### Films that contain nitrogen: work function and density of states near the Fermi level

For 14 films that contain nitrogen, the table gives the work function and density of states near the Fermi level that PBEsol calculations in VASP 6.6.1 yield.

| crystal | crystal structure | film | work function (eV) | DOS within 0.2 eV of the Fermi level (states/eV per atom) |
|---|---|---|---|---|
| TiN(110) | rock salt | 13.4 Å | 3.2 | 0.4 |
| NbMoN2(11-20) | P-6m2 | 7.3 Å | 4.1 | 0.4 |
| HfTi2V2N5(001) | Immm | 15.0 Å | 3.0 | 0.6 |
| TaN(10-10) | NiAs type | 7.7 Å | 4.0 | 0.4 |
| HfWN2(11-20) | P-6m2 | 7.3 Å | 4.3 | 0.6 |
| Ta2WAsN2(10-10) | – | 9 Å, As at the surface | 4.7 | 0.4 |
| CsKNF(100) | – | 7 Å, K at the surface | 1.2 | 0.8 |
| Ti5NbN6(100) | C2/m | 6.4 Å | 3.0 | 0.3 |
| InAg2IN2(100) | I-4m2 | 6.4 Å | 4.9 | 0.5 |
| Zr6CN2O(0001) | – | 10 Å, O at the surface | 4.2 | 0.8 |
| Ti3Nb2N5(110) | I4/mmm | 8.6 Å | 3.0 | 0.4 |
| ScN(001) | rock salt | 8.9 Å | 3.5 | 0.0 |
| HfN(110) | rock salt | 12.7 Å | 3.7 | 0.4 |
| ZrTi3N4(010) | C2/m | 7.6 Å | 2.9 | 0.5 |

The work function does not follow the density of states near the Fermi level in any clear way here.